For 9 crystals of two elements, the minimum optical phonon frequency, maximum zone-centre phonon frequency without LO shift and volume per atom were calculated with MACE-MPA-0, using MACE. The table collects the results. No calculation enters the mean atomic mass, which is fixed by the formula of each crystal.

| crystal | structure | mean atomic mass (u) | min. optical phonon at Γ (cm⁻¹) | max. phonon at Γ, no LO shift (cm⁻¹) | volume per atom (Å³) |
|---|---|---|---|---|---|
| Al3Cu | C2/m | 36.1 | 77.57 | 307.87 | 15.08 |
| CdSi2 | R-3m | 56.2 | 73.17 | 368.43 | 20.60 |
| Si5Pb | P3m1 | 57.9 | 56.22 | 420.57 | 23.46 |
| NiCu6 | C2/m | 62.9 | 104.54 | 237.97 | 11.85 |
| Ni3Pd | Fm-3m | 70.6 | 157.09 | 221.73 | 12.20 |
| CaRh2 | cubic Laves | 82.0 | 84.88 | 238.55 | 18.26 |
| CoPd | WC type | 82.7 | 125.12 | 225.94 | 13.45 |
| RuMo | Pmma | 98.5 | 95.27 | 146.07 | 14.98 |
| HfSi | Cmmm | 103.3 | 29.90 | 306.56 | 17.90 |

There is a tendency for the maximum zone-centre phonon frequency without LO shift to be lower in crystals whose minimum optical phonon frequency is higher. CdSi2 and HfSi go against the tendency. With 73.17 cm⁻¹ against 29.90 cm⁻¹, the minimum optical phonon frequency of CdSi2 is higher, while its maximum zone-centre phonon frequency without LO shift, 368.43 cm⁻¹, is higher than that of HfSi, 306.56 cm⁻¹. The 3 crystals that contain silicon have a mean maximum zone-centre phonon frequency without LO shift of 365.19 cm⁻¹, the others one of 229.69 cm⁻¹. Of all entries, Si5Pb shows the highest maximum zone-centre phonon frequency without LO shift and RuMo the lowest maximum zone-centre phonon frequency without LO shift.